## Mean nearest-neighbour distance, Young's modulus and elastic constant C11, computed for crystals of space group R-3m

For 9 crystals of space group R-3m, this entry gives mean nearest-neighbour distance, Young's modulus and elastic constant C11 as obtained from WC calculations in SIESTA.

```
crystal   mean nearest-neighbour distance (Å)  Young's modulus (GPa)  C11 (GPa)
Na4HgSb2                                 2.96                   22.9       38.8
BaPbF6                                   2.20                   56.3       85.0
NaSbSe2                                  2.93                   57.3       81.9
LuTeF                                    2.65                   62.2      107.3
RbYS2                                    2.88                   72.3       91.7
ZnPbS2                                   2.66                   86.8      115.1
MgPbN2                                   2.32                  232.6      292.1
Mg3ZnO4                                  2.12                  271.6      314.8
MgZrN2                                   2.24                  321.5      433.7
```

Between Mg3ZnO4, at 2.12 Å, and Na4HgSb2, at 2.96 Å, lie all other mean nearest-neighbour distances of the table. The elastic constant C11 and the mean nearest-neighbour distance mostly move in opposite directions in this table. Against the trend, ZnPbS2 combines a higher elastic constant C11 than BaPbF6 (115.1 GPa versus 85.0 GPa) with a larger mean nearest-neighbour distance (2.66 Å versus 2.20 Å).